# The formation energy, lattice parameter b and lattice parameter c of crystals of space group Cmcm that contain fluorine

We calculate the formation energy, lattice parameter b and lattice parameter c of 6 crystals of space group Cmcm that contain fluorine with PBE, using SIESTA, and collect the values in the table below.

| crystal | formation energy (eV/atom) | b (Å) | c (Å) |
|---|---|---|---|
| NaCrF3 | -2.53 | 10.2093 | 7.625 |
| NaFeF3 | -2.39 | 10.4901 | 7.509 |
| Na3ZrF8 | -3.16 | 14.3933 | 7.029 |
| Na3HfF8 | -3.18 | 14.3758 | 7.024 |
| Na3TiF8 | -3.05 | 14.0271 | 6.873 |
| Mg3CdF8 | -3.27 | 13.7733 | 6.801 |

The lattice parameter c and the formation energy largely go together: a larger lattice parameter c usually comes with a higher formation energy. The tendency does not hold for NaCrF3 and NaFeF3. With 7.625 Å against 7.509 Å, NaCrF3 has the larger lattice parameter c, yet its formation energy is lower: -2.53 eV/atom against -2.39 eV/atom. In the series Na3TiF8 6.873 Å, Na3ZrF8 7.029 Å, Na3HfF8 7.024 Å, in which a single element descends its group, the lattice parameter c changes direction along the way.